Calculated mean nearest-neighbour distance, bulk modulus, Young's modulus and density of crystals that contain tin

Calculated values of the mean nearest-neighbour distance, bulk modulus, Young's modulus and density are presented for 16 crystals that contain tin. The calculations were carried out with the unnamed plane-wave code at the HSE06 level.

| crystal | structure | mean nearest-neighbour distance (Å) | bulk modulus (GPa) | Young's modulus (GPa) | density (g/cm³) |
|---|---|---|---|---|---|
| SnO2 | I-42d | 1.93 | 16.16 | 21.2 | 3.58 |
| InAuSn | half-Heusler | 2.88 | 69.27 | 50.4 | 9.74 |
| InCuSn | half-Heusler | 2.77 | 64.28 | 66.1 | 7.55 |
| InNiSn | half-Heusler | 2.67 | 93.65 | 115.5 | 8.31 |
| InNiSn | I4/mmm | 2.70 | 89.82 | 117.7 | 8.39 |
| CuPd2Sn | P4/mmm | 2.72 | 147.61 | 132.3 | 10.55 |
| NiCuPd4Sn2 | Pmmm | 2.70 | 155.06 | 143.3 | 10.77 |
| ZnCdSn2O6 | R3 | 2.06 | 188.32 | 216.9 | 7.18 |
| Si2Ge3SnN8 | Pm | 1.79 | 203.89 | 218.3 | 4.88 |
| CoIr2Sn3 | Cmmm | 2.66 | 167.10 | 221.5 | 11.88 |
| Si3Ge2SnN8 | Pm | 1.77 | 201.73 | 223.6 | 4.57 |
| Ti6AlSnC2 | Fm-3m | 2.26 | 170.35 | 226.0 | 5.21 |
| IrSn | P6/mmm | 2.72 | 180.98 | 231.2 | 13.17 |
| HfSnO4 | Cmmm | 2.07 | 218.38 | 272.4 | 8.11 |
| HfVSn2O8 | Immm | 1.99 | 225.59 | 277.1 | 7.10 |
| VSnO4 | Cmmm | 1.94 | 243.35 | 315.6 | 5.98 |

A higher Young's modulus is, for the most part, accompanied by a higher bulk modulus. Ti6AlSnC2 and Si2Ge3SnN8 run counter to this tendency. The Young's modulus of Ti6AlSnC2 (226.0 GPa) exceeds that of Si2Ge3SnN8 (218.3 GPa), whereas the bulk modulus of Ti6AlSnC2 (170.35 GPa) is lower than that of Si2Ge3SnN8 (203.89 GPa). VSnO4 shows the highest bulk modulus of the set (243.35 GPa). At the other end lies SnO2, with 16.16 GPa.